Log entry: bulk modulus and elastic constant C13 of crystals of space group I4/mmm

Calculated values, PBEsol in GPAW 26.7.0: bulk modulus and elastic constant C13 for 10 crystals of space group I4/mmm, one row per crystal.

| crystal | bulk modulus (GPa) | C13 (GPa) |
|---|---|---|
| K2MgH2F2 | 33.89 | 16.7 |
| Cs5Sr2Sb3 | 15.39 | 9.2 |
| WSi2 | 233.11 | 102.1 |
| K2PtH4 | 18.01 | 12.5 |
| WMo2 | 293.68 | 185.4 |
| Ga3SbS4 | 72.22 | 46.0 |
| PdBi2 | 67.81 | 50.1 |
| Rb2PtH4 | 15.77 | 11.7 |
| Ag3IBr2 | 51.57 | 37.8 |
| Cu2CN2 | 118.37 | 113.0 |

WMo2 has the highest bulk modulus in the table (293.68 GPa), and Cs5Sr2Sb3 has the lowest bulk modulus (15.39 GPa). I see a tendency for the elastic constant C13 to be higher where the bulk modulus is higher. One exception is WSi2: its bulk modulus is higher than that of Cu2CN2 (233.11 GPa against 118.37 GPa), yet its elastic constant C13 is lower (102.1 GPa against 113.0 GPa). I split the table: the 3 crystals that contain hydrogen average 22.56 GPa in bulk modulus, the remaining ones 121.74 GPa.